Using LDA in VASP, mean nearest-neighbour distance and formation energy were calculated for 11 crystals of space group Cmmm, and the table gives the results. Only the formula is needed for the mean atomic mass, so this column is not a calculated result.

| crystal | mean nearest-neighbour distance (Å) | mean atomic mass (u) | formation energy (eV/atom) |
|---|---|---|---|
| Mn3Co | 2.3549 | 55.94 | 0.140 |
| NbV2W3 | 2.6085 | 124.38 | -0.061 |
| Ta2CuRu | 2.7187 | 131.63 | -0.065 |
| TaW | 2.7487 | 182.39 | -0.075 |
| TaMo | 2.7184 | 138.45 | -0.108 |
| Ti4Si3Ge | 2.5884 | 43.54 | -0.602 |
| VRuO4 | 1.8867 | 36.00 | -2.109 |
| HfSn2Pb3O9 | 2.1620 | 78.77 | -2.118 |
| Ta2NbRuO8 | 1.9970 | 56.99 | -2.665 |
| HfTi2Pb3O9 | 2.0759 | 69.32 | -2.743 |
| Hf2WMoO8 | 1.9936 | 63.73 | -2.962 |

In most cases, the formation energy is higher where the mean nearest-neighbour distance is larger. TaW runs against this: its mean nearest-neighbour distance is larger than that of Mn3Co (2.7487 Å against 2.3549 Å), yet its formation energy, -0.075 eV/atom, is lower than the 0.140 eV/atom of Mn3Co. At the top of the range, Mn3Co reaches a formation energy of 0.140 eV/atom. At the bottom stands Hf2WMoO8 with -2.962 eV/atom.